The table below lists the density of states near the Fermi level and density of states at the Fermi level of 11 crystals that contain tantalum, which we calculate with PBE in FLEUR. We use crystal structures that were relaxed beforehand with PBEsol. The mean atomic mass in the table is not a result of the calculations but follows from the formula.

| crystal | DOS within 0.2 eV of the Fermi level (states/eV per atom) | mean atomic mass (u) | DOS at the Fermi level (states/eV per atom) |
|---|---|---|---|
| TaC (zinc blende) | 0.4 | 96.5 | 0.35 |
| TaC (rock salt) | 0.3 | 96.5 | 0.32 |
| ZrTaC2 (P4/mmm) | 0.3 | 74.0 | 0.28 |
| TaNbSi2 (R-3m) | 0.6 | 82.5 | 0.61 |
| TaN (P-62m) | 0.1 | 97.5 | 0.09 |
| TaC (WC type) | 0.8 | 96.5 | 0.81 |
| TaCo2 (cubic Laves) | 1.4 | 99.6 | 1.39 |
| TaN (zinc blende) | 0.6 | 97.5 | 0.71 |
| TaSi2 (I4/mmm) | 0.3 | 79.0 | 0.28 |
| TaNbN2 (P3m1) | 0.2 | 75.5 | 0.25 |
| TaP (WC type) | 0.1 | 106.0 | 0.14 |

The density of states at the Fermi level is highest for TaCo2, at 1.39 states/eV per atom, and lowest for TaN (P-62m), at 0.09 states/eV per atom. Where the density of states at the Fermi level is higher, the density of states near the Fermi level is mostly higher too.